### Minimum direct gap, mean nearest-neighbour distance and effective electron mass of crystals that contain oxygen

For 13 crystals that contain oxygen, the minimum direct gap, mean nearest-neighbour distance and effective electron mass given below were calculated with TPSS, using VASP.

```
crystal                    minimum direct gap (eV)  mean nearest-neighbour distance (Å)  electron mass (mₑ)
Sc2ZrPbO6 (R32)                              2.394                                 2.07                0.74
BaCaHf2O6 (Amm2)                             4.161                                 2.16                0.68
CaZrO3 (cubic perovskite)                    3.811                                 2.24                0.52
BaSrZr2O6 (Fm-3m)                            3.357                                 2.27                0.50
Cs2PbO3 (Cmc2_1)                             1.601                                 2.43                0.50
MgSn2TeO6 (Fm-3m)                            2.251                                 2.12                0.49
Al4CO4 (Cmc2_1)                              4.116                                 1.81                0.38
Ga4CO4 (Cmc2_1)                              2.800                                 1.89                0.26
CaZn3O4 (I-42m)                              1.523                                 2.02                0.26
ScTaSn2O6 (Fm-3m)                            1.851                                 2.17                0.24
GeO2 (Pbca)                                  2.212                                 1.88                0.24
In4CO4 (Cmc2_1)                              1.133                                 2.11                0.16
ZnO (wurtzite)                               0.774                                 1.99                0.13
```

- The largest and smallest values of the minimum direct gap are those of BaCaHf2O6 (4.161 eV) and ZnO (0.774 eV).
- A larger minimum direct gap tends to accompany a larger effective electron mass, though not in every case.
- Al4CO4 and Sc2ZrPbO6 are one exception. Al4CO4 has the larger minimum direct gap of the two, 4.116 eV compared with 2.394 eV, while its effective electron mass, 0.38 mₑ, is smaller than that of Sc2ZrPbO6, 0.74 mₑ.
- The tendency is also not followed by Ga4CO4 relative to Cs2PbO3: with a larger minimum direct gap (2.800 eV as opposed to 1.601 eV), Ga4CO4 has a smaller effective electron mass (0.26 mₑ as opposed to 0.50 mₑ).
- The minimum direct gap of MgSn2TeO6 (2.251 eV) is close to that of GeO2 (2.212 eV). Their effective electron mass, however, differs clearly, at 0.49 mₑ and 0.24 mₑ.
- The series Al4CO4 4.116 eV, Ga4CO4 2.800 eV, In4CO4 1.133 eV replaces one element by heavier members of its group, and the minimum direct gap drops at each step.